**Point defects in crystals that contain cadmium: change in volume per atom and distance to the site's neighbours**

The table below lists the change in volume per atom and distance to the site's neighbours of 16 point defects in crystals that contain cadmium, calculated with PBEsol in VASP.

| crystal | crystal structure | defect | change in volume (%) | mean distance to neighbours (Å) |
|---|---|---|---|---|
| CdHgTeS | Pmm2 | 25% P | -4.577 | 2.49 |
| CdCO | I2_12_12_1 | N-doped, cell of 24 atoms | -3.558 | 1.51 |
| CdSiTeC | R3m | Al-doped, cell of 28 atoms | -2.205 | 2.00 |
| CdSnBiSb | R3m | 25% Al | -1.254 | 2.74 |
| CdS | I4/mmm | Al-doped, +3% biaxial strain in the (001) plane, cell of 32 atoms | -0.690 | 2.51 |
| CdPb4SeS4 | Cm | 8.33% P | -0.563 | 2.83 |
| Li2ZnCdP2 | R3m | Pd-doped, +2% biaxial strain in the (0001) plane, cell of 24 atoms | -0.503 | 2.48 |
| MgZnCd2Te4 | I-4 | 6.25% Bi | 0.630 | 2.81 |
| BeCd3SeS3 | R3m | Cl-doped, cell of 32 atoms | 0.798 | 2.20 |
| In2CdSe4 | P-42m | Cl-doped, cell of 28 atoms | 1.498 | 2.70 |
| MgZn4CdO6 | P3m1 | 25% Mn | 1.708 | 2.01 |
| MgIn4CdO8 | F-43m | 12.5% H | 1.757 | 2.25 |
| CdGeP2 | I-42d | Pb-doped, cell of 32 atoms | 2.314 | 2.58 |
| Cd6SnSb | P4/mmm | 8.33% Pb | 2.490 | 3.23 |
| ZnCdTeSe | Pmm2 | 25% Bi | 3.411 | 2.72 |
| Mg3CdF8 | Cmcm | In-doped, cell of 24 atoms | 6.285 | 2.19 |

For this set of crystals, the distance to the site's neighbours neither rises nor falls consistently with the change in volume per atom.